## Results: Young's modulus, maximum zone-centre phonon frequency without LO shift, elastic constant C11 and elastic constant C44 of crystals that contain oxygen

This page collects the Young's modulus, maximum zone-centre phonon frequency without LO shift, elastic constant C11 and elastic constant C44 of 8 crystals that contain oxygen, as calculated with SevenNet-l3i5 in SevenNet 0.13.0.

```
crystal            structure  Young's modulus (GPa)  max. phonon at Γ, no LO shift (cm⁻¹)  C11 (GPa)  C44 (GPa)
La2ScGaO6              Fm-3m                  164.6                                 785.1     282.41      48.29
CdPbSb4O12             P-31m                  111.0                                 639.6     215.37      31.88
Sn2CO                   R-3m                   43.3                                 375.7     176.24       6.35
Ce2TiO6                P-3m1                  184.3                                 602.3     261.97     104.75
MgTiO3      cubic perovskite                  216.2                                 614.3     341.24      65.39
LuGa2BiO6              P-3m1                  157.8                                 661.6     218.11      90.05
AlGaAu2O4              P-3m1                  155.1                                 654.4     243.33      35.46
Cs3Ta2NbO9             P-3m1                  270.1                                 699.2     315.11     116.56
```

There is a general tendency here: where the Young's modulus is higher, the elastic constant C44 is usually higher as well. Comparing La2ScGaO6 and LuGa2BiO6 shows an exception. The Young's modulus is higher for La2ScGaO6 (164.6 GPa) than for LuGa2BiO6 (157.8 GPa). The elastic constant C44, however, is lower for La2ScGaO6 (48.29 GPa) than for LuGa2BiO6 (90.05 GPa). Of all the entries, Cs3Ta2NbO9 comes out with the highest elastic constant C44 (116.56 GPa) and Sn2CO with the lowest elastic constant C44 (6.35 GPa). LuGa2BiO6 and AlGaAu2O4 have almost the same Young's modulus (157.8 GPa and 155.1 GPa), but their elastic constant C44 differs clearly: 90.05 GPa against 35.46 GPa.